## Films with (001) faces: minimum direct gap, electron affinity and ionisation energy

For 6 films with (001) faces, the minimum direct gap, electron affinity and ionisation energy were calculated with vdW-DF-C09 using SIESTA, and the results are given below. All structures used here had first been relaxed with PBEsol.

| crystal | crystal structure | film | minimum direct gap (eV) | electron affinity (eV) | ionisation energy (eV) |
|---|---|---|---|---|---|
| SiGeO4(001) | P2_1 | 7.0 Å | 3.07 | 4.9 | 8.0 |
| HfO2(001) | Pbca | 5.0 Å | 3.25 | 4.1 | 7.3 |
| TiO2(001) | I4_1/amd | 9.6 Å | 1.81 | 4.7 | 6.1 |
| Mg2ZnO3(001) | C2/m | 5.7 Å | 2.37 | 3.5 | 5.7 |
| Si(001) | C2/m | 4.7 Å, H-capped | 2.03 | 3.5 | 5.3 |
| SrZnO2(001) | Pnma | 11.3 Å | 1.97 | 3.1 | 5.1 |

The ionisation energy and the electron affinity tend to rise together: a higher ionisation energy usually goes with a larger electron affinity. HfO2(001) and TiO2(001) break the pattern. The ionisation energy is 7.3 eV for HfO2(001) and 6.1 eV for TiO2(001), yet the electron affinity of HfO2(001), 4.1 eV, is smaller than the 4.7 eV of TiO2(001). Among these crystals, the electron affinity is largest for SiGeO4(001) (4.9 eV) and smallest for SrZnO2(001) (3.1 eV).